Band gaps of crystals that contain carbon

The band gaps given here for 14 crystals that contain carbon are calculated values (HSEsol, VASP). All crystal structures were relaxed beforehand with r2SCAN. The mean atomic mass in the table is determined by the composition alone and is not an output of the calculations.

```json
[
  {"crystal": "Al3Ga5C6", "structure": "Pm", "band gap (eV)": 1.5, "mean atomic mass (u)": 36},
  {"crystal": "Si3Ge2C", "structure": "Cmc2_1", "band gap (eV)": 1.4, "mean atomic mass (u)": 40},
  {"crystal": "SiC", "structure": "P6_3mc", "band gap (eV)": 3.1, "mean atomic mass (u)": 20},
  {"crystal": "NaCNO", "structure": "R3m", "band gap (eV)": 5.9, "mean atomic mass (u)": 16},
  {"crystal": "ScAl3C3", "structure": "P6_3/mmc", "band gap (eV)": 0.7, "mean atomic mass (u)": 23},
  {"crystal": "GeC3O8", "structure": "C2", "band gap (eV)": 6.4, "mean atomic mass (u)": 20},
  {"crystal": "Ge3C", "structure": "P3m1", "band gap (eV)": 0.0, "mean atomic mass (u)": 57},
  {"crystal": "MgSc2C2", "structure": "P-6m2", "band gap (eV)": 0.7, "mean atomic mass (u)": 28},
  {"crystal": "GeC", "structure": "P3m1", "band gap (eV)": 2.8, "mean atomic mass (u)": 42},
  {"crystal": "MgCN2", "structure": "R-3m", "band gap (eV)": 5.0, "mean atomic mass (u)": 16},
  {"crystal": "TiSiC2", "structure": "P3m1", "band gap (eV)": 1.8, "mean atomic mass (u)": 25},
  {"crystal": "HfSi2C3", "structure": "P3m1", "band gap (eV)": 1.2, "mean atomic mass (u)": 45},
  {"crystal": "Ga5Tl3C6", "structure": "Pm", "band gap (eV)": 0.0, "mean atomic mass (u)": 74},
  {"crystal": "Si2Ge2SnC", "structure": "P3m1", "band gap (eV)": 0.0, "mean atomic mass (u)": 55}
]
```

With some exceptions, the crystals with a larger band gap are those with a lower mean atomic mass. An exception is GeC: its band gap is larger than that of ScAl3C3 (2.8 eV against 0.7 eV), yet its mean atomic mass is higher (42 u against 23 u).